Electron affinity, band gap and ionisation energy across films that contain oxygen

What follows are the calculated electron affinity, band gap and ionisation energy of 12 films that contain oxygen. The method was PBE, and the program was Quantum ESPRESSO 7.5. The geometries used here were relaxed in advance with r2SCAN.

| crystal | crystal structure | film | electron affinity (eV) | band gap (eV) | ionisation energy (eV) |
|---|---|---|---|---|---|
| Sr2PdO3(001) | Immm | 19.1 Å | 2.54 | 0.203 | 2.74 |
| Cs2O(11-20) | R-3m | 8.3 Å | 1.35 | 0.741 | 2.09 |
| In2O3(100) | C2/m | 11.6 Å | 5.52 | 0.784 | 6.30 |
| ZrSeO(100) | P4/nmm | 3.6 Å | 4.34 | 1.288 | 5.63 |
| NaLaO2(11-20) | R-3m | 5.4 Å | 1.59 | 1.758 | 3.35 |
| ZrSiGe2O8(010) | Cmmm | 9.6 Å | 4.88 | 1.934 | 6.81 |
| ZrO2(010) | P2_1/c | 10.4 Å | 1.65 | 1.962 | 3.61 |
| Nb2O5(110) | C2/m | 11.0 Å | 4.24 | 2.404 | 6.64 |
| HfSnO4(110) | I4_1md | 9.6 Å | 5.35 | 2.461 | 7.81 |
| PbSO3(010) | P2_1/m | 8.0 Å | 3.42 | 2.529 | 5.94 |
| Y2O3(010) | Pccn | 6.1 Å | 2.92 | 2.755 | 5.67 |
| SiO2(0001) | P3_221 | 9.1 Å | 4.47 | 3.862 | 8.33 |

As a rule, the ionisation energy is higher where the electron affinity is larger. Compare In2O3(100) with SiO2(0001). The electron affinity is 5.52 eV for In2O3(100) and 4.47 eV for SiO2(0001). The ionisation energy is 6.30 eV for In2O3(100) and 8.33 eV for SiO2(0001). So In2O3(100) has the larger electron affinity but the lower ionisation energy. ZrSeO(100) and PbSO3(010) also go against the trend. ZrSeO(100) has the larger electron affinity, at 4.34 eV against 3.42 eV. Yet its ionisation energy of 5.63 eV is lower than the 5.94 eV of PbSO3(010). At the top of the electron affinity scale sits In2O3(100), with 5.52 eV. At the bottom sits Cs2O(11-20), with 1.35 eV.